# Values of density, formation energy and mean nearest-neighbour distance for crystals of three elements

The following table covers 9 crystals of three elements. It shows their calculated density, formation energy and mean nearest-neighbour distance, obtained with SevenNet-0 in SevenNet. Unlike the other columns, the mean atomic mass was not computed. It is simply read off from the formula.

| crystal | density (g/cm³) | formation energy (eV/atom) | mean nearest-neighbour distance (Å) | mean atomic mass (u) |
|---|---|---|---|---|
| Ta4CoNi (P4/mmm) | 13.472 | 0.148 | 2.56 | 140 |
| CaMg3Te8 (R-3) | 4.992 | -0.676 | 2.85 | 94 |
| CsGaSe3 (P2_1/c) | 4.122 | -0.794 | 2.69 | 88 |
| Cu5Pb2O6 (P-31m) | 7.594 | -0.631 | 1.98 | 64 |
| CoNi2Pt (P2/m) | 12.580 | -0.036 | 2.56 | 93 |
| Na5ReO6 (C2/m) | 4.403 | -1.745 | 2.09 | 33 |
| NbSbO5 (Cmc2_1) | 4.765 | -1.859 | 1.96 | 42 |
| PtIrO4 (P-42_1m) | 11.145 | -0.641 | 1.99 | 75 |
| Ru2AsP (Pmn2_1) | 8.744 | -0.450 | 2.40 | 77 |

The formation energy is highest for Ta4CoNi (0.148 eV/atom) and lowest for NbSbO5 (-1.859 eV/atom). On the whole, a higher density goes with a higher formation energy in this table. A few crystals may not follow this.

The tendency does not hold everywhere. Take NbSbO5 and CsGaSe3. The density of NbSbO5 is 4.765 g/cm³ and that of CsGaSe3 is 4.122 g/cm³, so NbSbO5 has the higher density. Even so, the formation energy of NbSbO5 is lower than that of CsGaSe3, -1.859 eV/atom compared with -0.794 eV/atom. It helps to look at a subset. Among the crystals, 4 contain oxygen. Their mean formation energy is -1.219 eV/atom, against -0.362 eV/atom for the remaining ones.